### A table of formation energy and volume per atom for crystals that contain phosphorus

Below you will find 12 crystals that contain phosphorus. Their formation energy and volume per atom were calculated with PBEsol, and VASP 6.6.1 was the program used. Unlike the other columns, the mean atomic mass comes from the formula alone, not from the calculations.

```
crystal                   formation energy (eV/atom)  mean atomic mass (u)  volume per atom (Å³)
Y2PF3 (Cmmm)                                 −2.9359                  44.3                  23.4
Li6AsPO8 (P23)                               −2.1233                  17.2                   9.9
YSc3P4 (R-3m)                                −1.5632                  43.5                  19.1
Al5SbAsP3 (Pm)                               −0.4088                  42.5                  22.5
Co2SbP (P-6m2)                               −0.3072                  67.7                  13.9
GaInP2 (Aem2)                                −0.2903                  61.6                  22.6
Ga3CuAsPTe2 (I2_12_12_1)                     −0.2739                  79.2                  24.0
VAgP2 (R-3m)                                 −0.2287                  55.2                  14.7
Ga3In3SbAs2P3 (Cm)                           −0.1678                  76.5                  25.0
TaNb2P3 (P3m1)                               −0.1613                  76.6                  18.8
AuBiPI (R3m)                                 −0.1006                 141.0                  27.8
Au4PIO4 (C2/m)                                0.1531                 101.0                  16.8
```

Among these crystals, Au4PIO4 has the highest formation energy (0.1531 eV/atom). The lowest value, −2.9359 eV/atom, is found for Y2PF3. As a general pattern, the mean atomic mass tends to be higher where the formation energy is higher. Some crystals may not follow it.

Looking closely, Al5SbAsP3 and Y2PF3 do not fit the pattern. The formation energy is −0.4088 eV/atom for Al5SbAsP3 and −2.9359 eV/atom for Y2PF3, while the mean atomic mass is 42.5 u for Al5SbAsP3 and 44.3 u for Y2PF3, so the mean atomic mass of Al5SbAsP3 is lower. For a further exception, take VAgP2 and Co2SbP. You would expect VAgP2, with the higher formation energy of −0.2287 eV/atom against −0.3072 eV/atom, to follow the trend. Its mean atomic mass, however, is lower: 55.2 u for VAgP2 compared with 67.7 u for Co2SbP.